Values of effective hole mass, lattice thermal conductivity at 300 K and formation energy for crystals of space group P3m1

Values of effective hole mass, lattice thermal conductivity at 300 K and formation energy are given for 8 crystals of space group P3m1. They were obtained from PBEsol calculations run in VASP.

| crystal | hole mass (mₑ) | lattice thermal conductivity at 300 K (W/(m K)) | formation energy (eV/atom) |
|---|---|---|---|
| Al5GaSb6 | 0.16 | 30.4 | −0.108 |
| Al2BSbP2 | 0.27 | 53.9 | −0.232 |
| GaIn2P3 | 0.14 | 33.7 | −0.239 |
| Ga3AlAs4 | 0.13 | 28.9 | −0.334 |
| Al4AsP3 | 0.36 | 41.8 | −0.530 |
| Zn5HgSe2S4 | 0.37 | 3.3 | −0.643 |
| MgBeSe2 | 0.53 | 15.2 | −0.905 |
| MgZn3S4 | 0.47 | 17.3 | −0.951 |

Crystals with a higher formation energy tend to have a smaller effective hole mass. A deviation: Al5GaSb6 has formation energy −0.108 eV/atom and effective hole mass 0.16 mₑ, while Ga3AlAs4 has formation energy −0.334 eV/atom and effective hole mass 0.13 mₑ. Although the formation energy of Al5GaSb6 is higher, its effective hole mass is larger. The 3 crystals that contain gallium have a mean effective hole mass of 0.14 mₑ, the remaining ones 0.40 mₑ.